Each row gives the calculated band gap and Debye temperature for one of 11 crystals that contain oxygen. The calculations used PBE, run in VASP 6.6.1.

| crystal | band gap (eV) | elastic Debye temperature (K) |
|---|---|---|
| BaSrHfTiO6 (Pmmm) | 2.3 | 537.1 |
| Li3NO4 (Pnma) | 5.4 | 664.8 |
| BaSrHfTiO6 (F-43m) | 2.4 | 534.4 |
| AlBO3 (R-3c) | 5.8 | 1020.1 |
| ScTaN2O (Cmmm) | 1.5 | 347.8 |
| BaSrSO (R3m) | 2.2 | 250.9 |
| KNbO3 (R3m) | 2.5 | 376.2 |
| Sc2CdO4 (spinel) | 2.7 | 486.7 |
| InFeO3 (cubic perovskite) | 0.0 | 470.7 |
| LuSbO4 (P2_12_12) | 1.5 | 398.5 |
| Zn4S3O (P-43m) | 1.1 | 357.5 |

The Debye temperature ranges from 250.9 K for BaSrSO to 1020.1 K for AlBO3. The band gap and the Debye temperature broadly increase together across the table. Compare BaSrSO and InFeO3. The band gap is larger for BaSrSO (2.2 eV) than for InFeO3 (0.0 eV), while the Debye temperature is lower for BaSrSO (250.9 K) than for InFeO3 (470.7 K).